### Calculated minimum optical phonon frequency and density of states near the Fermi level for crystals that contain gallium

For 15 crystals that contain gallium, the minimum optical phonon frequency and density of states near the Fermi level were calculated with PBEsol in VASP and are given in the table.

```
crystal               min. optical phonon at Γ (cm⁻¹)  DOS within 0.2 eV of the Fermi level (states/eV per atom)
CaGa6 (Pm-3m)                                     −89                                                      0.233
LaGaGe (I4_1md)                                   −38                                                      0.334
SrGa2Au3 (P6/mmm)                                  33                                                      0.439
GaInP2 (P4/mmm)                                    45                                                      0.545
GaBSbAs (Pmm2)                                     63                                                      0.059
Ta3GaRu2 (P4/mmm)                                  64                                                      0.665
Ga2SbN (P-4m2)                                     70                                                      0.443
Al2Ga (CdI2 type)                                  72                                                      0.384
GaAuPdSn (P3m1)                                    76                                                      0.424
GaInAsN (Pmm2)                                     78                                                      0.242
Al2Ga (I4/mmm)                                     84                                                      0.400
Y2GaAg (P4/mmm)                                    97                                                      0.662
LiGaAgPt (F-43m)                                  133                                                      0.323
GaNi2Ru (Heusler)                                 151                                                      1.423
Ga2Pd (antifluorite)                              160                                                      0.372
```

- No clear relation between the minimum optical phonon frequency and the density of states near the Fermi level is seen in this table.
- GaNi2Ru has the highest density of states near the Fermi level of the table, 1.423 states/eV per atom, and GaBSbAs the lowest, 0.059 states/eV per atom.
- Despite almost equal values of minimum optical phonon frequency, 63 cm⁻¹ for GaBSbAs and 64 cm⁻¹ for Ta3GaRu2, the density of states near the Fermi level is 0.059 states/eV per atom for the one and 0.665 states/eV per atom for the other.

Any phonon frequency shown as negative is to be read as imaginary. An imaginary frequency is taken to mean that the structure is not stable in this form.